Point defects in crystals that contain magnesium: outward shift of the neighbours, maximum shift of a host atom and defect formation energy

Listed are 11 point defects in crystals that contain magnesium with their outward shift of the neighbours, maximum shift of a host atom and defect formation energy, as calculated with SevenNet-l3i5 in SevenNet.

```json
[
  {"crystal": "MgScGaO4", "crystal structure": "Imma", "defect": "O vacancy (next to 2 Ga, 1 Mg and 1 Sc), cell of 27 atoms", "mean outward shift of neighbours (Å)": 0.00, "max. shift of a host atom (Å)": 1.1, "defect formation energy (eV)": 5.7},
  {"crystal": "MgCdTe2", "crystal structure": "R3m", "defect": "Te vacancy (next to 3 Cd and 1 Mg), cell of 27 atoms", "mean outward shift of neighbours (Å)": -0.24, "max. shift of a host atom (Å)": 1.0, "defect formation energy (eV)": 2.5},
  {"crystal": "MgZn3O4", "crystal structure": "P3m1", "defect": "Mg vacancy (site 2 of 2), cell of 47 atoms", "mean outward shift of neighbours (Å)": 0.34, "max. shift of a host atom (Å)": 0.5, "defect formation energy (eV)": 7.8},
  {"crystal": "Mg2ZnO3", "crystal structure": "I4/mmm", "defect": "O vacancy (next to 5 Mg and 1 Zn), +0.75% biaxial strain in the (001) plane, cell of 29 atoms", "mean outward shift of neighbours (Å)": -0.01, "max. shift of a host atom (Å)": 0.4, "defect formation energy (eV)": 6.1},
  {"crystal": "MgZnO2", "crystal structure": "P-4m2", "defect": "Zn vacancy, cell of 31 atoms", "mean outward shift of neighbours (Å)": 0.25, "max. shift of a host atom (Å)": 0.3, "defect formation energy (eV)": 5.6},
  {"crystal": "MgZnAl4O8", "crystal structure": "F-43m", "defect": "Al vacancy, cell of 27 atoms", "mean outward shift of neighbours (Å)": 0.21, "max. shift of a host atom (Å)": 0.2, "defect formation energy (eV)": 11.3},
  {"crystal": "MgAu", "crystal structure": "CsCl type", "defect": "Mg-on-Au antisite, cell of 32 atoms", "mean outward shift of neighbours (Å)": 0.12, "max. shift of a host atom (Å)": 0.2, "defect formation energy (eV)": -0.3},
  {"crystal": "MgSnN2", "crystal structure": "R3m", "defect": "N vacancy (next to 1 Mg and 3 Sn), cell of 27 atoms", "mean outward shift of neighbours (Å)": -0.01, "max. shift of a host atom (Å)": 0.2, "defect formation energy (eV)": 1.7},
  {"crystal": "Mg2ZnCu3", "crystal structure": "R-3m", "defect": "Cu vacancy, cell of 23 atoms", "mean outward shift of neighbours (Å)": -0.04, "max. shift of a host atom (Å)": 0.1, "defect formation energy (eV)": 0.9},
  {"crystal": "Mg3TeC", "crystal structure": "Pm-3m", "defect": "C vacancy, cell of 39 atoms", "mean outward shift of neighbours (Å)": 0.05, "max. shift of a host atom (Å)": 0.0, "defect formation energy (eV)": 0.8},
  {"crystal": "MgZn2O3", "crystal structure": "I-4m2", "defect": "Mg-on-Zn antisite, −2.4% biaxial strain in the (001) plane, cell of 30 atoms", "mean outward shift of neighbours (Å)": -0.02, "max. shift of a host atom (Å)": 0.0, "defect formation energy (eV)": -2.4}
]
```

The Mg-on-Zn antisite in MgZn2O3 has the lowest defect formation energy (-2.4 eV), and the Al vacancy in MgZnAl4O8 the highest (11.3 eV). Crystals with a higher defect formation energy generally have a larger maximum shift of a host atom. Although the defect formation energy of the Al vacancy in MgZnAl4O8 is higher than that of the Te vacancy in MgCdTe2 (11.3 eV against 2.5 eV), its maximum shift of a host atom is smaller (0.2 Å against 1.0 Å). The 6 crystals that contain oxygen have a mean defect formation energy of 5.7 eV, the others one of 1.1 eV.

Each defect is neutral, and its energy assumes that atoms are exchanged with the pure elements.